Calculated transverse speed of sound, shear modulus, longitudinal speed of sound and isotopically pure lattice thermal conductivity at 300 K of crystals that contain niobium

Using PBEsol as implemented in VASP, the transverse speed of sound, shear modulus, longitudinal speed of sound and isotopically pure lattice thermal conductivity at 300 K of 11 crystals that contain niobium were calculated. The results are shown below.

```
crystal      structure  transverse speed of sound (km/s)  shear modulus (GPa)  longitudinal speed of sound (km/s)  lattice thermal conductivity at 300 K, single isotopes (W/(m K))
LiNbO3             R3c                             3.793                67.24                                6.64                                                                 4
NbAlO4           I-4m2                             3.880                67.16                                7.84                                                                14
NbFeSb    half-Heusler                             3.148                87.18                                5.84                                                                28
NaNbSe2       P6_3/mmc                             2.743                42.82                                4.69                                                                 9
NaNbS2        P6_3/mmc                             3.517                52.93                                5.99                                                                14
NbCu3Se4         P-43m                             2.089                24.81                                3.58                                                                 6
LiNbO2        P6_3/mmc                             4.348               110.03                                7.33                                                                23
Ba2Nb2O7          C2/m                             1.891                15.48                                4.17                                                                 2
LiNbS2        P6_3/mmc                             3.768                62.97                                6.23                                                                16
Ca2Nb2O7          C2/m                             2.870                29.65                                6.04                                                                 5
NbGaO4           I-4m2                             3.059                48.26                                6.88                                                                 6
```

The isotopically pure lattice thermal conductivity at 300 K is highest for NbFeSb and lowest for Ba2Nb2O7, with values of 28 W/(m K) and 2 W/(m K). Crystals with a higher isotopically pure lattice thermal conductivity at 300 K mostly also have a higher shear modulus. NaNbSe2 goes against this trend. Its isotopically pure lattice thermal conductivity at 300 K is higher than that of LiNbO3, 9 W/(m K) against 4 W/(m K). Yet its shear modulus is lower, 42.82 GPa against 67.24 GPa.